Below are 16 point defects in crystals that contain magnesium with their maximum gap near the Fermi level and distance to the site's neighbours, as calculated using the unnamed plane-wave code with HSE06.

| crystal | crystal structure | defect | max. gap near the Fermi level (eV) | mean distance to neighbours (Å) |
|---|---|---|---|---|
| MgGeN2 | Pna2_1 | In-doped, cell of 32 atoms | 2.9 | 2.11 |
| Mg2Zn2HgSe5 | I-4m2 | As-doped, cell of 50 atoms | 1.5 | 2.61 |
| MgCN2 | P6_3/mmc | 12.5% B | 4.4 | 1.32 |
| Mg2GaCuSe4 | I-42m | S-doped, cell of 40 atoms | 2.3 | 2.40 |
| MgVO3 | Cmcm | S-doped, cell of 40 atoms | 3.3 | 2.04 |
| MgGa2SiN4 | I-42m | Ge-doped, cell of 40 atoms | 4.0 | 1.89 |
| Mg2PN3 | Cmc2_1 | 6.25% Sb | 1.5 | 2.40 |
| Mg2AlAgS4 | I-42m | Ca-doped, cell of 64 atoms | 3.5 | 2.67 |
| Mg2AsN3 | Cmc2_1 | Se-doped, cell of 48 atoms | 1.9 | 2.34 |
| MgB4 | Pnma | Ge-doped, cell of 40 atoms | 0.4 | 2.05 |
| MgTe | wurtzite | Sn-doped, cell of 48 atoms | 2.2 | 3.07 |
| MgSnAsP | I2_12_12_1 | Te-doped, cell of 32 atoms | 1.4 | 2.83 |
| La2MgHfO6 | P2_1/c | S-doped, cell of 40 atoms | 5.4 | 2.36 |
| MgCd5S6 | P3m1 | Se-doped, cell of 36 atoms | 2.3 | 2.64 |
| Mg3BN3 | P6_3/mmc | Ge-doped, cell of 56 atoms | 1.2 | 1.75 |
| MgGeP2 | I-42d | 12.5% Pb | 2.0 | 2.57 |

Across these crystals, distance to the site's neighbours shows no clear dependence on maximum gap near the Fermi level. The largest maximum gap near the Fermi level in the table belongs to S-doped La2MgHfO6 (5.4 eV), the smallest to Ge-doped MgB4 (0.4 eV).